Calculated band gaps for 9 crystals of two elements are given in the table. The calculations used G0W0@r2SCAN as implemented in VASP 6.6.1. Before these calculations, the structures were relaxed with a different method, r2SCAN. The mean atomic mass is not a result of the calculations. It follows directly from the formula.

```
crystal             mean atomic mass (u)  band gap (eV)
GeO2 (Fd-3m)                       34.88           6.71
BeSe (zinc blende)                 43.99           3.97
Si4Sn (C2/m)                       46.21           0.72
MgSe (rock salt)                   51.64           3.32
SrO (rock salt)                    51.81           5.18
InP (P4_2/mnm)                     72.90           1.49
ZnTe (zinc blende)                 96.49           2.44
Ag2Se (Cmcm)                       98.24           1.18
PbSe2 (Pbcn)                      121.71           0.59
```

The mean atomic mass and the band gap broadly move in opposite directions. Crystals with a higher mean atomic mass mostly have a smaller band gap. An exception is ZnTe: its mean atomic mass (96.49 u) is higher than that of Si4Sn (46.21 u), yet its band gap (2.44 eV) is larger than that of Si4Sn (0.72 eV).